## Calculated change in volume per atom and distance to the site's neighbours of bismuth-doped crystals that contain tin

The table lists the change in volume per atom and distance to the site's neighbours of 14 bismuth-doped crystals that contain tin. All values were calculated with PBEsol in the unnamed code.

| crystal | crystal structure | defect | change in volume (%) | mean distance to neighbours (Å) |
|---|---|---|---|---|
| SiSn6O8 | F-43m | Bi-doped, cell of 30 atoms | -0.92 | 2.1675 |
| Si4SnC5 | R3m | Bi-doped, cell of 40 atoms | 2.88 | 2.1743 |
| MnCo2Sn | Heusler | Bi-doped, cell of 32 atoms | 1.04 | 2.5881 |
| Ge7Sn | P3m1 | Bi-doped, cell of 32 atoms | 1.27 | 2.7090 |
| ZnCuAgSnSe4 | I-4 | Bi-doped, cell of 32 atoms | 1.08 | 2.7560 |
| Cu2ZnSnSe4 | I-42m | Bi-doped, cell of 40 atoms | 4.07 | 2.8171 |
| SnP | rock salt | Bi-doped, cell of 32 atoms | 0.99 | 2.8227 |
| SiSn | R3m | Bi-doped, cell of 30 atoms | 2.61 | 2.8392 |
| Pt3Sn | Cmmm | Bi-doped, −1.5% biaxial strain in the (110) plane, cell of 32 atoms | 0.95 | 2.8745 |
| Ge2Sn3 | R-3m | Bi-doped, cell of 30 atoms | 2.30 | 2.8901 |
| ZnCuAgSnTe4 | I-4 | Bi-doped, cell of 32 atoms | 0.72 | 2.9697 |
| Cu2HgSnTe4 | I-42m | Bi-doped, cell of 32 atoms | 2.05 | 3.0278 |
| SnPb5Te4S2 | Pm | Bi-doped, cell of 24 atoms | -0.08 | 3.0556 |
| SnPbTe2 | R-3m | Bi-doped, cell of 28 atoms | -0.37 | 3.1485 |

The table shows no clear relation between the distance to the site's neighbours and the change in volume per atom. Compare Bi-doped SiSn6O8 and Bi-doped Si4SnC5. Their distance to the site's neighbours is close, at 2.1675 Å and 2.1743 Å. Their change in volume per atom is far apart, at -0.92 % and 2.88 %. In distance to the site's neighbours, Bi-doped SnPbTe2 leads the table with 3.1485 Å. Bi-doped SiSn6O8 comes last with 2.1675 Å. The mean distance to the site's neighbours is 2.3937 Å for the 3 crystals that contain silicon. It is 2.8781 Å for the remaining ones.